This table lists 16 elemental crystals together with their density of states near the Fermi level and Fermi velocity, each computed with WC as implemented in FLEUR. All structures had been optimised with PBEsol before the present calculations.

| crystal | structure | DOS within 0.2 eV of the Fermi level (states/eV per atom) | mean Fermi velocity (×10⁵ m/s) |
|---|---|---|---|
| Bi | Pm-3m | 0.54 | 17.13 |
| Ag | fcc | 0.26 | 14.20 |
| In | Pm-3m | 0.53 | 13.43 |
| Sn | Pm-3m | 0.55 | 13.37 |
| Au | fcc | 0.28 | 13.35 |
| Sn | I4_1/amd | 0.47 | 12.84 |
| Tl | hcp | 0.41 | 11.63 |
| Li | hcp | 0.49 | 7.70 |
| Rb | fcc | 0.90 | 7.20 |
| Ru | hcp | 0.76 | 7.02 |
| Hf | fcc | 1.43 | 4.79 |
| Rh | hcp | 1.61 | 4.13 |
| La | hcp | 1.86 | 3.35 |
| La | P6_3/mmc | 1.55 | 2.98 |
| Ti | P6/mmm | 0.97 | 2.30 |
| Er | hcp | 15.88 | 0.28 |

- In broad terms, the density of states near the Fermi level tends to be lower where the Fermi velocity is higher.
- One exception is Bi relative to Au. The Fermi velocity is 17.13 ×10⁵ m/s for Bi and 13.35 ×10⁵ m/s for Au, but the density of states near the Fermi level of Bi, 0.54 states/eV per atom, is higher than the 0.28 states/eV per atom of Au.
- Bi shows the highest Fermi velocity of the set (17.13 ×10⁵ m/s). At the other end lies Er, with 0.28 ×10⁵ m/s.